For 15 films with (010) faces that contain oxygen, the ionisation energy, band gap and electron affinity were calculated with HSE06. The calculations were performed with VASP 6.6.1, and the results are collected in the table. The geometries were not relaxed in these calculations but had been optimized earlier with PBEsol.

| crystal | crystal structure | film | ionisation energy (eV) | band gap (eV) | electron affinity (eV) |
|---|---|---|---|---|---|
| V2SeO4(010) | – | 12 Å, Se at the surface | 6.7 | 1.57 | 5.128 |
| V2SO4(010) | – | 12 Å, S at the surface | 7.3 | 2.05 | 5.292 |
| ZnCdSnO4(010) | – | 10 Å, Zn at the surface | 7.8 | 2.54 | 5.302 |
| TaVO5(010) | P2_1/m | 9.3 Å | 7.4 | 2.55 | 4.828 |
| V2O5(010) | Pmmn | 5.8 Å | 7.7 | 2.94 | 4.729 |
| GeSnO4(010) | P2_1/c | 9.3 Å | 9.4 | 3.39 | 5.976 |
| AlInO3(010) | Cc | 12.1 Å | 7.7 | 3.72 | 3.975 |
| Mg5ZnO6(010) | Cmmm | 19.0 Å | 5.5 | 3.95 | 1.541 |
| CdBiBrO2(010) | P2_1/m | 8.4 Å | 7.1 | 4.01 | 3.054 |
| Si2N2O(010) | Cmc2_1 | 5.5 Å | 7.3 | 4.05 | 3.211 |
| La2ScInO6(010) | P2_1/c | 5.7 Å | 5.8 | 4.22 | 1.589 |
| LaYSc2O6(010) | Cm | 3.5 Å | 6.1 | 4.24 | 1.907 |
| ZrHfO4(010) | – | 7 Å, O at the surface | 6.9 | 5.13 | 1.727 |
| SiO2(010) | Pna2_1 | 10.6 Å | 9.2 | 5.49 | 3.741 |
| HfTiO4(010) | P2_1/m | 3.8 Å | 8.7 | 5.82 | 2.869 |

The electron affinities and band gaps in the table are broadly anticorrelated: crystals with a larger electron affinity mostly show a smaller band gap. An exception to this trend is SiO2(010): its electron affinity is larger than that of Mg5ZnO6(010) (3.741 eV vs 1.541 eV), yet its band gap is larger (5.49 eV vs 3.95 eV). A further exception is found for GeSnO4(010) and V2SeO4(010): GeSnO4(010) has the larger electron affinity of the two (5.976 eV against 5.128 eV), yet its band gap (3.39 eV) is larger than that of V2SeO4(010) (1.57 eV). The mean electron affinity amounts to 4.994 eV for the 4 crystals that contain vanadium and to 3.172 eV for all other crystals in the table. Of the crystals listed, GeSnO4(010) has the largest electron affinity (5.976 eV) and Mg5ZnO6(010) the smallest electron affinity (1.541 eV).